## Density of states near the Fermi level and work function of films with (001) faces

This record gives calculated density of states near the Fermi level and work function for 11 films with (001) faces. The calculations were run in SIESTA with PBEsol. Before these calculations, all structures were relaxed with PBE.

\begin{tabular}{lrrrr}
\hline
crystal & crystal structure & film & DOS within 0.2 eV of the Fermi level (states/eV per atom) & work function (eV) \\
\hline
WSi2(001) & I4/mmm & 15.7 Å & 0.39 & 4.46 \\
Ni3CuSn2(001) & Immm & 12.8 Å & 0.77 & 4.38 \\
NiGe(001) & Pnma & 5.8 Å & 0.57 & 4.33 \\
ScSb(001) & rock salt & 14.7 Å & 0.18 & 4.18 \\
Ge3Sn4(001) & C2/m & 18.5 Å & 0.48 & 4.13 \\
TiGe2(001) & Fddd & 11.0 Å & 0.76 & 4.02 \\
TiTa2C3(001) & Immm & 9.4 Å & 0.34 & 3.87 \\
Ta2NbC3(001) & I4/mmm & 13.5 Å & 0.30 & 3.73 \\
Ti2NbN3(001) & I4/mmm & 19.4 Å & 0.44 & 3.18 \\
SrSi(001) & Cmcm & 8.1 Å & 0.64 & 2.46 \\
HfN(001) & rock salt & 11.3 Å & 0.31 & 2.16 \\
\hline
\end{tabular}

The density of states near the Fermi level did not follow the work function in any evident way. Of all entries, Ni3CuSn2(001) had the highest density of states near the Fermi level (0.77 states/eV per atom) and ScSb(001) the lowest (0.18 states/eV per atom).